Crystals that contain antimony: volume per atom, density and band gap from calculations

The table below lists 6 crystals that contain antimony with their volume per atom, density and band gap. All of these values come from PBE+D3(BJ) calculations run in VASP 6.6.1.

```
crystal	volume per atom (Å³)	density (g/cm³)	band gap (eV)
Al6Sb3As2P (Cm)	25.375	3.9	0.46
SrSbSe3 (R-3)	31.560	4.7	1.25
Sb8Se3S (P3m1)	26.877	6.4	0.00
Bi2Sb2P3I3 (Cm)	30.387	6.2	0.00
Sb2S3 (Pnma)	23.402	4.8	1.20
ScSbTe3 (R3m)	29.820	6.1	0.20
```

The band gap and the density mostly pull in opposite directions here. Where the band gap is larger, the density is usually lower. SrSbSe3 and Al6Sb3As2P go against the trend. SrSbSe3 has the larger band gap of the two (1.25 eV versus 0.46 eV), but its density of 4.7 g/cm³ is higher than the 3.9 g/cm³ we get for Al6Sb3As2P.